Maximum atomic spin moment and change in volume per atom of point defects in crystals that contain oxygen

The table below lists the maximum atomic spin moment and change in volume per atom of 10 point defects in crystals that contain oxygen. I calculate all values with LDA in VASP.

```
crystal    crystal structure                      defect  max. spin moment of an atom (μB)  change in volume (%)
VO2                 P4_2/mnm  Cr-doped, cell of 24 atoms                              1.79                 −0.36
MgZnO2                  R-3m  Cu-doped, cell of 28 atoms                              0.59                 −0.27
Mg4CdCuO6               P2/m                     4.17% N                              0.66                  0.16
Gd2O3                  P-3m1                     16.7% N                              6.78                  0.22
GeO2                  P3_221                    11.1% Al                              0.19                  0.64
Rb3TaO8                I-42m   N-doped, cell of 24 atoms                              0.44                  0.96
AlInO3                   R3c  Zn-doped, cell of 40 atoms                              0.10                  1.81
Ga3InO6                   R3  Cd-doped, cell of 40 atoms                              0.09                  2.55
ZrHfTi2O8               Cmm2  Cl-doped, cell of 24 atoms                              0.26                  4.55
TiVPb2O6              P4/mmm                    8.33% As                              0.24                 20.10
```

The maximum atomic spin moment and the change in volume per atom mostly run against each other. A larger maximum atomic spin moment usually comes with a smaller change in volume per atom. Gd2O3 with 16.7% N and Cu-doped MgZnO2 go against this: Gd2O3 with 16.7% N has the larger maximum atomic spin moment (6.78 μB against 0.59 μB), yet its change in volume per atom is larger, 0.22 % against −0.27 %. The change in volume per atom ranges from −0.36 % for Cr-doped VO2 up to 20.10 % for TiVPb2O6 with 8.33% As.